Films with (100) faces: electron affinity, ionisation energy and band gap

9 films with (100) faces, electron affinity, ionisation energy and band gap. All values calculated with r2SCAN in VASP 6.6.1.

| crystal | crystal structure | film | electron affinity (eV) | ionisation energy (eV) | band gap (eV) |
|---|---|---|---|---|---|
| Ga2O3(100) | C2/m | 6.0 Å | 4.5 | 7.36 | 2.858 |
| BaLi2GeS4(100) | I-42m | 6.7 Å | 3.2 | 6.39 | 3.143 |
| ZnCd2Se2S(100) | I-4m2 | 10.5 Å | 4.1 | 5.94 | 1.829 |
| NaNO2(100) | Imm2 | 7.1 Å | 3.1 | 5.85 | 2.787 |
| ScIn2N3(100) | Cmc2_1 | 10.7 Å | 4.1 | 5.60 | 1.510 |
| Cd5Se4S(100) | Immm | 7.9 Å | 4.8 | 5.29 | 0.468 |
| B2Te5(100) | I4/m | 11.5 Å | 4.5 | 5.28 | 0.796 |
| Ga2AgAsSe2(100) | I-4m2 | 4.0 Å | 4.2 | 4.54 | 0.342 |
| Sr4CoCuN4(100) | C2/m | 18.6 Å | 1.7 | 1.89 | 0.152 |

Ionisation energy ranges from 1.89 eV for Sr4CoCuN4(100) to 7.36 eV for Ga2O3(100). In most cases, the larger the band gap, the higher the ionisation energy. The tendency does not hold for BaLi2GeS4(100) and Ga2O3(100). Although the band gap of BaLi2GeS4(100) (3.143 eV) is larger than that of Ga2O3(100) (2.858 eV), its ionisation energy (6.39 eV) is lower than that of Ga2O3(100) (7.36 eV). Mean ionisation energy: 4.45 eV for the 3 crystals that contain nitrogen, 5.80 eV for the rest.